# The minimum direct gaps of crystals of two elements

Using LDA (VWN) in FLEUR, we calculated the minimum direct gaps of 12 crystals of two elements, and the results are collected in the table below. The structures used here come from an earlier relaxation with r2SCAN, a different method from the one used for the values. Unlike the other columns, the mean atomic mass was not calculated but simply read off the chemical formula.

```json
[
  {"crystal": "InI (Cmcm)", "mean atomic mass (u)": 120.9, "minimum direct gap (eV)": 1.253},
  {"crystal": "In3Ru (P4_2/mnm)", "mean atomic mass (u)": 111.4, "minimum direct gap (eV)": 0.565},
  {"crystal": "InBr (Cmcm)", "mean atomic mass (u)": 97.4, "minimum direct gap (eV)": 1.260},
  {"crystal": "LaN (P6_3/mmc)", "mean atomic mass (u)": 76.5, "minimum direct gap (eV)": 0.297},
  {"crystal": "HfO2 (P4_2/mnm)", "mean atomic mass (u)": 70.2, "minimum direct gap (eV)": 3.819},
  {"crystal": "BeTe (zinc blende)", "mean atomic mass (u)": 68.3, "minimum direct gap (eV)": 3.594},
  {"crystal": "In2O3 (R3m)", "mean atomic mass (u)": 55.5, "minimum direct gap (eV)": 0.864},
  {"crystal": "SiGe (P-6m2)", "mean atomic mass (u)": 50.4, "minimum direct gap (eV)": 0.424},
  {"crystal": "Zr3N4 (I-43d)", "mean atomic mass (u)": 47.1, "minimum direct gap (eV)": 0.612},
  {"crystal": "Y2O3 (P-3m1)", "mean atomic mass (u)": 45.2, "minimum direct gap (eV)": 4.389},
  {"crystal": "NaS (P6_3/mmc)", "mean atomic mass (u)": 27.5, "minimum direct gap (eV)": 1.063},
  {"crystal": "LiO (P6_3/mmc)", "mean atomic mass (u)": 11.5, "minimum direct gap (eV)": 2.002}
]
```

As far as this table goes, the minimum direct gap and the mean atomic mass seem to be unrelated. The 4 crystals that contain oxygen have a mean minimum direct gap of 2.768 eV, against 1.133 eV for the rest. The minimum direct gap spans the range from 0.297 eV for LaN to 4.389 eV for Y2O3.